### Table of maximum atomic spin moment and maximum gap near the Fermi level for point defects in crystals that contain silicon

Listed here are the maximum atomic spin moment and maximum gap near the Fermi level of 14 point defects in crystals that contain silicon. All values were obtained from PBE0 calculations run in VASP. The crystal structures had been relaxed beforehand with PBEsol, a different method from the one used here.

| crystal | crystal structure | defect | max. spin moment of an atom (μB) | max. gap near the Fermi level (eV) |
|---|---|---|---|---|
| SiPbC2 | P3m1 | Si vacancy (site 2 of 3), cell of 35 atoms | 0.006 | 0.4 |
| Si2GeN4 | Imma | Ge vacancy, cell of 27 atoms | 0.485 | 0.4 |
| TiSi3C4 | R3m | H interstitial, cell of 33 atoms | 0.225 | 1.3 |
| Mg2SiSnN4 | I-4 | Mg vacancy (site 1 of 2), cell of 31 atoms | 0.352 | 1.4 |
| ZrSiC2 | P6_3mc | Lu-doped, +1% biaxial strain in the (0001) plane, cell of 32 atoms | 0.101 | 1.5 |
| SiC | wurtzite | 25% Sb, −0.75% biaxial strain in the (0001) plane | 0.354 | 1.5 |
| MgSiN2 | I-42d | Mg vacancy, cell of 31 atoms | 0.342 | 2.4 |
| SiO2 | P3_121 | 16.7% Sb | 0.240 | 2.6 |
| Zr2SiGeO8 | I-4 | Zr vacancy (site 2 of 2), cell of 23 atoms | 0.686 | 2.6 |
| TiSi5N8 | Pm | S-doped, cell of 28 atoms | 0.633 | 2.7 |
| TiSi3O8 | Immm | F-doped, cell of 36 atoms | 0.558 | 3.0 |
| Si3N4 | I-43d | Si vacancy, cell of 27 atoms | 0.523 | 3.1 |
| TiSiO4 | P321 | 12.5% N | 0.622 | 3.4 |
| Y2Si2O7 | C2/m | 25% Al | 0.556 | 5.4 |

- Where a crystal has a larger maximum gap near the Fermi level than another, its maximum atomic spin moment is in most cases larger as well.
- An exception is found for Lu-doped ZrSiC2 and the Ge vacancy in Si2GeN4: Lu-doped ZrSiC2 has the larger maximum gap near the Fermi level of the two (1.5 eV against 0.4 eV), yet its maximum atomic spin moment is smaller (0.101 μB against 0.485 μB).
- The mean maximum gap near the Fermi level is 3.4 eV for the 5 crystals that contain oxygen and 1.6 eV for all others in the table.